## Crystals that contain lead: elastic constant C44, longitudinal speed of sound, formation energy and density

The elastic constant C44, longitudinal speed of sound, formation energy and density below were calculated for 11 crystals that contain lead with SevenNet-l3i5, using SevenNet.

\begin{tabular}{lrrrrr}
\hline
crystal & structure & C44 (GPa) & longitudinal speed of sound (km/s) & formation energy (eV/atom) & density (g/cm³) \\
\hline
CdPbO3 & R32 & 35.96 & 4.40 & -0.949 & 8.3 \\
MgBePb2As4 & I-4 & 17.06 & 3.40 & -0.089 & 5.8 \\
Sr3PbO & Pm-3m & 20.31 & 3.23 & -1.451 & 5.7 \\
CdPbSeS & R3m & 20.25 & 3.19 & -0.520 & 7.1 \\
Ba2TiPbO6 & Fm-3m & 78.80 & 5.83 & -2.390 & 7.0 \\
MgPbSeS & P4/mmm & 21.86 & 4.11 & -0.769 & 5.8 \\
Zn2GePbO6 & R3 & 51.54 & 5.72 & -1.254 & 7.3 \\
SrTi2PbO6 & Fm-3m & 92.73 & 6.68 & -2.716 & 6.5 \\
Ti2SnPbO6 & R-3 & 18.91 & 4.69 & -2.141 & 5.4 \\
PtPb2 & P31m & 8.01 & 1.73 & -0.167 & 12.4 \\
BaPbO3 & cubic perovskite & 53.60 & 4.82 & -1.682 & 7.9 \\
\hline
\end{tabular}

By and large, the crystals with the higher elastic constant C44 are also those with the higher longitudinal speed of sound. Against this tendency, the elastic constant C44 of Sr3PbO exceeds that of Ti2SnPbO6 (20.31 GPa against 18.91 GPa), while its longitudinal speed of sound is lower: 3.23 km/s against 4.69 km/s.